# Degree of spin polarisation near the Fermi level, Fermi velocity, density of states near the Fermi level and maximum atomic spin moment across crystals that contain platinum

For 10 crystals that contain platinum I calculated the degree of spin polarisation near the Fermi level, Fermi velocity, density of states near the Fermi level and maximum atomic spin moment with RPBE, using SIESTA 5.4.2, and collected the results below. Before these calculations, the structures had been relaxed with PBE.

| crystal | structure | degree of spin polarisation (%) | mean Fermi velocity (×10⁵ m/s) | DOS within 0.2 eV of the Fermi level (states/eV per atom) | max. spin moment of an atom (μB) |
|---|---|---|---|---|---|
| Al2CoPt | P4/mmm | 25.4 | 6.908 | 0.32 | 0.78 |
| MnFePt2 | I-4m2 | 51.5 | 3.472 | 0.63 | 3.57 |
| FePt | P4/mmm | 46.1 | 5.092 | 0.66 | 3.00 |
| Fe2CoPt | R3m | 56.9 | 3.446 | 0.78 | 2.87 |
| VPtSi | half-Heusler | 99.9 | 1.610 | 0.80 | 1.13 |
| MnPt3 | Cu3Au type | 18.5 | 4.162 | 0.81 | 3.97 |
| Fe2NiPt | P2/m | 62.6 | 3.136 | 0.89 | 2.87 |
| CoPt | P4/mmm | 67.0 | 3.688 | 1.14 | 1.92 |
| NiPt | P4/mmm | 63.5 | 3.251 | 1.46 | 0.79 |
| CoPt | CsCl type | 88.0 | 2.456 | 1.62 | 2.01 |

As a rule, though with exceptions, the degree of spin polarisation near the Fermi level is lower where the Fermi velocity is higher. Compare CoPt (P4/mmm) and Fe2CoPt: CoPt (P4/mmm) has a Fermi velocity of 3.688 ×10⁵ m/s and Fe2CoPt one of 3.446 ×10⁵ m/s, so CoPt (P4/mmm) has the higher Fermi velocity. Its degree of spin polarisation near the Fermi level is higher, though: 67.0 % for CoPt (P4/mmm), 56.9 % for Fe2CoPt. The Fermi velocity runs from 1.610 ×10⁵ m/s for VPtSi up to 6.908 ×10⁵ m/s for Al2CoPt.